Table of density, maximum zone-centre phonon frequency without LO shift and minimum direct gap for crystals that contain oxygen

For 12 crystals that contain oxygen, the density, maximum zone-centre phonon frequency without LO shift and minimum direct gap were calculated with r2SCAN+D4 in the unnamed plane-wave code and are given in the table.

<table>
<tr><th>crystal</th><th>structure</th><th>density (g/cm³)</th><th>max. phonon at Γ, no LO shift (cm⁻¹)</th><th>minimum direct gap (eV)</th></tr>
<tr><td>Ga4CN2O</td><td>I-42m</td><td>5.974</td><td>788.60</td><td>2.14</td></tr>
<tr><td>MgAl2O4</td><td>Imma</td><td>3.666</td><td>779.78</td><td>5.72</td></tr>
<tr><td>MgSiO3</td><td>Cmcm</td><td>4.135</td><td>834.72</td><td>6.12</td></tr>
<tr><td>KNa2AgO2</td><td>I4mm</td><td>3.459</td><td>539.08</td><td>2.67</td></tr>
<tr><td>In2CdO4</td><td>spinel</td><td>6.976</td><td>608.82</td><td>1.66</td></tr>
<tr><td>GaInCu2O4</td><td>P-6m2</td><td>6.415</td><td>748.71</td><td>1.45</td></tr>
<tr><td>Bi2SI2O</td><td>P-4m2</td><td>7.210</td><td>343.09</td><td>1.88</td></tr>
<tr><td>KBiO2</td><td>P4mm</td><td>6.675</td><td>340.50</td><td>1.57</td></tr>
<tr><td>Mg2SiO4</td><td>spinel</td><td>3.593</td><td>838.24</td><td>6.04</td></tr>
<tr><td>Au2SO4</td><td>Fddd</td><td>7.193</td><td>1065.08</td><td>1.58</td></tr>
<tr><td>Sb2O3</td><td>P-3m1</td><td>6.923</td><td>465.65</td><td>0.96</td></tr>
<tr><td>SiO2</td><td>C222_1</td><td>2.303</td><td>1261.92</td><td>6.39</td></tr>
</table>

Among these crystals, the minimum direct gap is largest for SiO2 (6.39 eV) and smallest for Sb2O3 (0.96 eV). The minimum direct gap tends to fall as the density rises across the table. Bi2SI2O has a higher density than GaInCu2O4, 7.210 g/cm³ against 6.415 g/cm³. Its minimum direct gap is nevertheless larger, 1.88 eV against 1.45 eV. Averaged over the 3 crystals that contain silicon, the minimum direct gap is 6.18 eV. The remaining crystals average 2.18 eV.